The cohesive energies of 10 crystals of four elements are given below. These values come from calculations with r2SCAN in VASP. Before these calculations, all structures had been relaxed with HSE06. One column is not a calculated result. The mean atomic mass follows from the formula of each crystal.

```
crystal    structure  cohesive energy (eV/atom)  mean atomic mass (u)
AgTeCN           R3m                       3.99                  65.4
ZnAlSbSe         R3m                       3.06                  73.3
ZnInPTe          R3m                       2.85                  84.7
GaCdAsS          R3m                       3.05                  72.3
ZnInAsTe         R3m                       2.73                  95.7
AlCdAsS          R3m                       3.38                  61.6
LiAgB2O4         I-4                       5.45                  25.1
LiAgB2Se4        I-4                       3.76                  56.5
ZnAlAsSe         R3m                       3.35                  61.6
AgCSN            R3m                       4.31                  41.5
```

A tendency appears when we sort by the mean atomic mass. As the mean atomic mass becomes higher, the cohesive energy mostly becomes lower. An example against the trend is AgTeCN compared with AlCdAsS. With 65.4 u against 61.6 u, AgTeCN has the higher mean atomic mass. Its cohesive energy, however, is higher: 3.99 eV/atom against 3.38 eV/atom. The mean cohesive energy depends on the group. It is 4.38 eV/atom for the 4 crystals that contain silver. It is 3.07 eV/atom for those that do not. Of all the crystals, LiAgB2O4 has the highest cohesive energy, with 5.45 eV/atom. At the other end stands ZnInAsTe, with 2.73 eV/atom.